# Calculated change in volume per atom and distance to the site's neighbours for point defects in crystals that contain molybdenum

I ran r2SCAN+D3(BJ) calculations in VASP 6.6.1 for 20 point defects in crystals that contain molybdenum and collected their change in volume per atom and distance to the site's neighbours in the table below.

```
crystal      crystal structure                      defect  change in volume (%)  mean distance to neighbours (Å)
TiMo3Te8                    Pm                    12.5% Bi                   0.8                           2.9135
NbMoSe4                  P-6m2                    6.25% Bi                   1.1                           2.8719
MoSnS4                   P-6m2                    6.25% Cl                   1.4                           2.7917
WMoTe2Se2                 P3m1   I-doped, cell of 36 atoms                   0.0                           2.7621
TiMoSeS3                  P3m1  Bi-doped, cell of 24 atoms                   3.7                           2.7252
W3MoSe6S2                 P3m1                      25% Br                   1.4                           2.6937
WMoTeSe3                  P3m1  Nb-doped, cell of 24 atoms                   0.6                           2.6525
Mo4Te2Se3S3               P3m1                      25% Sb                   6.3                           2.6162
Mo2Se3S                   P3m1                      25% Nb                   1.9                           2.5680
Mo2TeSe3                  P3m1                    12.5% Ta                   0.4                           2.5666
MoS2                       R3m                    3.12% As                  -0.3                           2.5263
MoSe2                 P6_3/mmc   W-doped, cell of 24 atoms                   0.1                           2.5261
WMo3Te8                     Pm  Se-doped, cell of 24 atoms                  -0.8                           2.5247
Mo2SeS3                   Imm2   W-doped, cell of 24 atoms                   0.1                           2.4730
NbMoTeSe3                 P3m1   S-doped, cell of 24 atoms                  -0.6                           2.4380
NbMoSeS3                  P3m1   P-doped, cell of 24 atoms                  -0.3                           2.4210
MoTeS                   P6_3mc   P-doped, cell of 24 atoms                  -0.7                           2.4068
NbMo3S8                  P-6m2                     12.5% P                  -0.2                           2.3988
WMoSeS3                   P3m1   V-doped, cell of 24 atoms                  -1.1                           2.3622
TaMo3S8                  P-6m2                     12.5% N                  -4.5                           2.0379
```

Distance to the site's neighbours and change in volume per atom broadly move together. Most crystals with a larger distance to the site's neighbours also have a larger change in volume per atom. I find that TiMo3Te8 with 12.5% Bi and Mo4Te2Se3S3 with 25% Sb break the tendency. TiMo3Te8 with 12.5% Bi has the larger distance to the site's neighbours (2.9135 Å to 2.6162 Å), while its change in volume per atom, 0.8 %, is smaller than that of Mo4Te2Se3S3 with 25% Sb, 6.3 %. TiMo3Te8 with 12.5% Bi has the largest distance to the site's neighbours in the table, at 2.9135 Å, and TaMo3S8 with 12.5% N the smallest distance to the site's neighbours, at 2.0379 Å.